Calculated values (PET-OMat-S, UPET) of the formation energy and mean nearest-neighbour distance are tabulated for 17 crystals that contain nickel.

| crystal | structure | formation energy (eV/atom) | mean nearest-neighbour distance (Å) |
|---|---|---|---|
| Ni3HgC | Pm-3m | 0.10 | 2.097 |
| InNi2Ge | Heusler | −0.03 | 2.652 |
| MnFeCo2Ni2Pt2 | P4/mmm | −0.12 | 2.516 |
| Al3NiW | I4mm | −0.17 | 2.595 |
| Al4Ni8BiSb3 | Cm | −0.27 | 2.486 |
| V2Ni9W | R3m | −0.13 | 2.501 |
| LiAl2Ni | Heusler | −0.48 | 2.544 |
| MnCo2Ni6Pd3 | Pm | −0.01 | 2.504 |
| CoNiPtW | Pmmm | −0.04 | 2.596 |
| Co2Ni4PdPt | P2/m | 0.02 | 2.565 |
| Fe2Ni3Pt3 | P-4m2 | −0.19 | 2.601 |
| Ni2Mo3 | C2/m | 0.00 | 2.551 |
| NiGe | P2_13 | −0.17 | 2.464 |
| MnFe2Ni9 | P4/mmm | −0.10 | 2.487 |
| Ni2PtIrSi3Ge | Pm | −0.53 | 2.361 |
| Al4Ni3Pt | Cmmm | −0.72 | 2.526 |
| Ni4SbAs2P | Pmm2 | −0.28 | 2.393 |

No clear relation between the mean nearest-neighbour distance and the formation energy is seen in this table. The formation energy of Ni3HgC, 0.10 eV/atom, is the highest formation energy in the table. At the other end stands Al4Ni3Pt with −0.72 eV/atom.

A mean formation energy of −0.41 eV/atom is found for the 4 crystals that contain aluminium, against −0.11 eV/atom for the rest. MnCo2Ni6Pd3 and Al4Ni3Pt have nearly the same mean nearest-neighbour distance (2.504 Å and 2.526 Å) but clearly different formation energies (−0.01 eV/atom and −0.72 eV/atom).